Crystals of two elements: density of states near the Fermi level and Fermi velocity

For 12 crystals of two elements, the following table gives the density of states near the Fermi level and Fermi velocity as calculated with TPSS in VASP 6.6.1. Before these calculations, all structures were relaxed with PBE. The mean atomic mass is fixed by the formula, so it is not a calculated result like the rest.

| crystal | mean atomic mass (u) | DOS within 0.2 eV of the Fermi level (states/eV per atom) | mean Fermi velocity (×10⁵ m/s) |
|---|---|---|---|
| TaC (WC type) | 96.48 | 0.847 | 3.631 |
| SiGe (NiAs type) | 50.36 | 0.367 | 11.368 |
| Fe2Ni (P-3m1) | 56.79 | 1.128 | 2.868 |
| Pt2Ru (CdI2 type) | 163.74 | 1.320 | 4.061 |
| NiSb (NiAs type) | 90.23 | 0.547 | 6.448 |
| Co3Ir (Cmmm) | 92.25 | 1.285 | 3.049 |
| Ir2Ru (CdI2 type) | 161.84 | 0.908 | 6.367 |
| Mg2Ni (antifluorite) | 35.77 | 0.397 | 7.591 |
| FeNi (P4/mmm) | 57.27 | 0.611 | 4.765 |
| CrN (WC type) | 33.00 | 0.725 | 3.283 |
| Au2Pt (I4/mmm) | 196.34 | 0.442 | 7.826 |
| GePb (I-4m2) | 139.91 | 0.542 | 11.396 |

On the whole, crystals with a higher Fermi velocity have a lower density of states near the Fermi level, though not every pair follows this. Not every crystal fits, though. Pt2Ru has a higher Fermi velocity than Fe2Ni (4.061 ×10⁵ m/s against 2.868 ×10⁵ m/s), yet a higher density of states near the Fermi level (1.320 states/eV per atom against 1.128 states/eV per atom). Of all the crystals in the table, Pt2Ru has the highest density of states near the Fermi level at 1.320 states/eV per atom, while SiGe has the lowest density of states near the Fermi level at 0.367 states/eV per atom.